Calculated Fermi velocity, volume per atom and maximum zone-centre phonon frequency without LO shift of crystals of two elements

Below are 8 crystals of two elements. Their Fermi velocity, volume per atom and maximum zone-centre phonon frequency without LO shift were calculated using LDA as implemented in SIESTA 5.4.2.

```
crystal               mean Fermi velocity (×10⁵ m/s)  volume per atom (Å³)  max. phonon at Γ, no LO shift (cm⁻¹)
V3W (Fm-3m)                                    4.553                 13.35                                 289.7
RuW (P4/mmm)                                   6.271                 14.36                                 219.5
Pt3Re (I4/mmm)                                 5.336                 14.47                                 194.7
Ga2Ru (P4/mmm)                                 8.802                 16.28                                 286.7
ZrRh (CsCl type)                               5.747                 16.89                                 170.7
ScAg (CsCl type)                               4.454                 18.52                                 182.4
Zr2Zn (I4/mmm)                                 2.861                 18.63                                 195.1
In2Pt (antifluorite)                          11.594                 21.21                                 144.8
```

In most cases a crystal with a higher maximum zone-centre phonon frequency without LO shift has a smaller volume per atom. Not every pair fits. Zr2Zn has a maximum zone-centre phonon frequency without LO shift of 195.1 cm⁻¹ and ZrRh one of 170.7 cm⁻¹, yet the volume per atom of Zr2Zn (18.63 Å³) is larger than that of ZrRh (16.89 Å³). The maximum zone-centre phonon frequency without LO shift hardly separates Pt3Re (194.7 cm⁻¹) from Zr2Zn (195.1 cm⁻¹), yet their volumes per atom are 14.47 Å³ and 18.63 Å³. The highest maximum zone-centre phonon frequency without LO shift belongs to V3W (289.7 cm⁻¹), the lowest maximum zone-centre phonon frequency without LO shift to In2Pt (144.8 cm⁻¹).